The table below lists the ionisation energy and effective electron mass of 9 sheets that contain germanium, which I calculated with PBE in GPAW.

```json
[
  {"crystal": "GeF4", "ionisation energy (eV)": 10.64, "electron mass (mₑ)": 0.7},
  {"crystal": "Mg2GeSe6S", "ionisation energy (eV)": 6.08, "electron mass (mₑ)": 0.4},
  {"crystal": "GeI2", "ionisation energy (eV)": 5.98, "electron mass (mₑ)": 0.2},
  {"crystal": "GeSnI4", "ionisation energy (eV)": 5.82, "electron mass (mₑ)": 0.3},
  {"crystal": "GeBi2Te4", "ionisation energy (eV)": 5.20, "electron mass (mₑ)": 0.1},
  {"crystal": "GeSnBi4Te8", "ionisation energy (eV)": 5.00, "electron mass (mₑ)": 0.1},
  {"crystal": "GeSb2Te4", "ionisation energy (eV)": 4.92, "electron mass (mₑ)": 0.1},
  {"crystal": "GeSnSb4Te8", "ionisation energy (eV)": 4.75, "electron mass (mₑ)": 0.1},
  {"crystal": "Ge6Sn2Se5S3", "ionisation energy (eV)": 4.73, "electron mass (mₑ)": 0.2}
]
```

Of the crystals in the table, GeF4 has the highest ionisation energy (10.64 eV) and Ge6Sn2Se5S3 the lowest (4.73 eV). As a rough rule, the higher the ionisation energy, the larger the effective electron mass, with some exceptions. Compare GeBi2Te4 and Ge6Sn2Se5S3. The ionisation energy is 5.20 eV for GeBi2Te4 and 4.73 eV for Ge6Sn2Se5S3, the effective electron mass 0.1 mₑ and 0.2 mₑ. Here the crystal with the higher ionisation energy has the smaller effective electron mass, contrary to the trend. The mean ionisation energy is 4.97 eV for the 4 crystals that contain tellurium and 6.65 eV for all others.